# Summary of density of states near the Fermi level and lattice parameter a in crystals with the rock-salt structure

The table lists the density of states near the Fermi level and lattice parameter a of 9 crystals with the rock-salt structure, calculated with r2SCAN in GPAW. Mean atomic masses come from the chemical formulas, not from the calculations.

```
crystal	DOS within 0.2 eV of the Fermi level (states/eV per atom)	a (Å)	mean atomic mass (u)
GaSi	0.403	5.222	48.90
PdH	0.228	4.114	53.71
MgSn	0.587	5.935	71.51
InS	0.468	5.627	73.44
SnAs	0.307	5.744	96.82
InSe	0.480	5.852	96.90
HgO	0.361	4.874	108.29
InTe	0.469	6.220	121.21
InBi	0.620	6.259	161.90
```

The highest density of states near the Fermi level in the table belongs to InBi (0.620 states/eV per atom), the lowest to PdH (0.228 states/eV per atom). Broadly, a higher density of states near the Fermi level goes with a larger lattice parameter a in this set.

GaSi runs against this trend: its density of states near the Fermi level is higher than that of SnAs (0.403 states/eV per atom against 0.307 states/eV per atom), yet its lattice parameter a, at 5.222 Å, is smaller than the 5.744 Å of SnAs. In the series InS 0.468 states/eV per atom, InSe 0.480 states/eV per atom, InTe 0.469 states/eV per atom, the density of states near the Fermi level neither rises nor falls all the way. Averaged over the 4 entries that contain indium, the density of states near the Fermi level is 0.509 states/eV per atom. For the rest it is 0.377 states/eV per atom.